## Calculated density of states near the Fermi level and work function for films with (110) faces that contain platinum

This table gives calculated density of states near the Fermi level and work function of 11 films with (110) faces that contain platinum. The calculations were done with r2SCAN in VASP 6.6.1. The crystal structures had been relaxed with PBE before these calculations.

<table>
<tr><th>crystal</th><th>crystal structure</th><th>film</th><th>DOS within 0.2 eV of the Fermi level (states/eV per atom)</th><th>work function (eV)</th></tr>
<tr><td>NiPtGe2(110)</td><td>Pmc2_1</td><td>12.4 Å</td><td>0.305</td><td>4.81</td></tr>
<tr><td>Al2PtRh(110)</td><td>P4/mmm</td><td>6.6 Å</td><td>0.310</td><td>4.92</td></tr>
<tr><td>MnPtSb(110)</td><td>half-Heusler</td><td>11.0 Å</td><td>0.415</td><td>4.65</td></tr>
<tr><td>MnFeCoPt(110)</td><td>P4mm</td><td>6.1 Å</td><td>0.538</td><td>4.75</td></tr>
<tr><td>Fe3Co2Pt(110)</td><td>P4/mmm</td><td>5.9 Å</td><td>0.599</td><td>4.90</td></tr>
<tr><td>FeNi2Pt(110)</td><td>Pmmm</td><td>4.2 Å</td><td>0.780</td><td>5.11</td></tr>
<tr><td>PtW(110)</td><td>P4/mmm</td><td>11.6 Å</td><td>0.830</td><td>4.68</td></tr>
<tr><td>CoNiPt2(110)</td><td>Pmmm</td><td>4.4 Å</td><td>1.047</td><td>5.24</td></tr>
<tr><td>VPt2(110)</td><td>Immm</td><td>8.9 Å</td><td>1.130</td><td>5.19</td></tr>
<tr><td>NiPtRu2(110)</td><td>P4mm</td><td>9.5 Å</td><td>1.217</td><td>5.04</td></tr>
<tr><td>Pt(110)</td><td>fcc</td><td>5.6 Å</td><td>1.813</td><td>5.55</td></tr>
</table>

Most crystals with a higher density of states near the Fermi level also have a larger work function, with some exceptions. PtW(110) and Al2PtRh(110) go against this. PtW(110) has the higher density of states near the Fermi level (0.830 states/eV per atom against 0.310 states/eV per atom), yet its work function, 4.68 eV, is smaller than that of Al2PtRh(110), 4.92 eV. Pt(110) and MnPtSb(110) mark the two ends of the range in work function, with 5.55 eV and 4.65 eV.